## Maximum shift of a host atom and density of states near the Fermi level for a set of hydrogen interstitials

The data cover 9 hydrogen interstitials. For each one the table gives the maximum shift of a host atom and density of states near the Fermi level. We calculated them with PBEsol, using VASP 6.6.1.

```
crystal	crystal structure	defect	max. shift of a host atom (Å)	DOS within 0.4 eV of the Fermi level (states/eV per atom)
Ru	hcp	H interstitial, cell of 37 atoms	0.0	0.75
Mg	fcc	H interstitial, cell of 37 atoms	0.0	0.45
KTiO3	P4mm	H interstitial, cell of 31 atoms	0.5	0.40
KSrNbPO6	F-43m	H interstitial, cell of 41 atoms	0.4	0.31
TaB2	P6/mmm	H interstitial, cell of 25 atoms	0.1	0.31
Zr2HfNb3N6	Amm2	H interstitial, cell of 25 atoms	0.0	0.29
Cu	fcc	H interstitial, cell of 28 atoms	0.0	0.28
LaMg4Si3	P4/mmm	H interstitial, cell of 33 atoms	0.2	0.26
HfWO5	Pm	H interstitial, −1% biaxial strain in the (001) plane, cell of 29 atoms	0.3	0.04
```

Mean maximum shift of a host atom: 0.4 Å for the 3 crystals that contain oxygen, 0.1 Å for the others. In this table, the maximum shift of a host atom says little about the density of states near the Fermi level.